Maximum atomic spin moment and maximum gap near the Fermi level of point defects in crystals that contain nitrogen

The maximum atomic spin moment and maximum gap near the Fermi level in this table came from MS2 calculations run in VASP 6.6.1, one for each of the 10 point defects in crystals that contain nitrogen. All the crystal structures had been relaxed beforehand with r2SCAN, and those were the structures the calculations used.

| crystal | crystal structure | defect | max. spin moment of an atom (μB) | max. gap near the Fermi level (eV) |
|---|---|---|---|---|
| Si5GeN8 | I-4 | 10% Al | 0.071 | 3.62 |
| Al5Ga3N8 | Pm | Mg-doped, cell of 32 atoms | 0.272 | 3.11 |
| Si3N4 | P31c | C-doped, cell of 28 atoms | 0.368 | 3.07 |
| BN | – | N vacancy, sheet, cell of 31 atoms | 0.091 | 2.91 |
| Si2GeN4 | P2_1/m | C-doped, cell of 28 atoms | 0.364 | 2.33 |
| Si5Ge7N16 | P1 | N interstitial, cell of 29 atoms | 0.340 | 1.38 |
| Si2SnN4 | Pm | Cr-doped, cell of 28 atoms | 1.734 | 1.16 |
| YScInN3 | P3m1 | Y vacancy, cell of 23 atoms | 0.353 | 1.05 |
| SiGe2Sn3N8 | Imm2 | Ga-doped, cell of 28 atoms | 0.098 | 0.95 |
| Sr2SiCN4 | C2/m | Sb-doped, cell of 32 atoms | 0.209 | 0.95 |

Knowing the maximum gap near the Fermi level of a crystal in this set told us little about its maximum atomic spin moment.